Computed mean nearest-neighbour distance, density and formation energy for crystals that contain barium

We calculated the mean nearest-neighbour distance, density and formation energy of 20 crystals that contain barium with PET-OMat-S, using UPET, and collected the results in the table. The formula alone determines the mean atomic mass, so that column is not a result of the calculations.

| crystal | structure | mean atomic mass (u) | mean nearest-neighbour distance (Å) | density (g/cm³) | formation energy (eV/atom) |
|---|---|---|---|---|---|
| BaAl9FeNi | P-6m2 | 41.2 | 2.5344 | 3.76 | -0.37 |
| BaSrGe | half-Heusler | 99.2 | 3.4175 | 4.02 | -0.48 |
| BaIn2Si2 | P4mm | 84.6 | 2.8928 | 4.31 | -0.02 |
| Ba2SbAsS6 | Fm-3m | 66.4 | 2.6796 | 4.40 | -0.83 |
| BaAlGe | I4_1md | 79.0 | 2.8570 | 4.59 | -0.42 |
| BaMg2Sb2 | P4/nmm | 85.9 | 3.0694 | 4.63 | -0.61 |
| BaTiInSi2 | Cmmm | 71.2 | 2.7425 | 5.01 | -0.17 |
| BaAl2In2 | Imm2 | 84.2 | 2.9706 | 5.12 | -0.28 |
| BaZrSe3 | P6_3/mmc | 93.1 | 2.8859 | 5.33 | -1.60 |
| BaCoSnTe4 | I-4 | 117.9 | 2.7906 | 5.45 | -0.43 |
| BaZnTeSe | R3m | 102.3 | 2.9773 | 5.50 | -0.96 |
| BaNi2Ge2 | I4/mmm | 80.0 | 2.5884 | 6.46 | -0.46 |
| Ba3Mg2Hf3Sb10 | Amm2 | 123.0 | 3.0125 | 7.25 | -0.38 |
| BaSrPt2As2 | P-3m1 | 127.5 | 2.8099 | 8.32 | -0.98 |
| BaPtP | P2_13 | 121.1 | 2.6540 | 8.33 | -1.09 |
| BaPt | NiAs type | 166.2 | 3.0182 | 8.74 | -0.74 |
| BaRh2 | cubic Laves | 114.4 | 2.9739 | 9.06 | -0.05 |
| BaAu2Se2 | I4/mmm | 137.8 | 2.9417 | 9.11 | -0.65 |
| BaSrHf2Au4Bi4 | R3m | 183.8 | 2.9547 | 10.26 | -0.36 |
| BaNbPt4 | F-43m | 168.4 | 2.8949 | 14.29 | -0.13 |

In this table, formation energy and mean atomic mass show no clear relation. Mean formation energy: -1.07 eV/atom for the 3 crystals that contain selenium, -0.46 eV/atom for all others.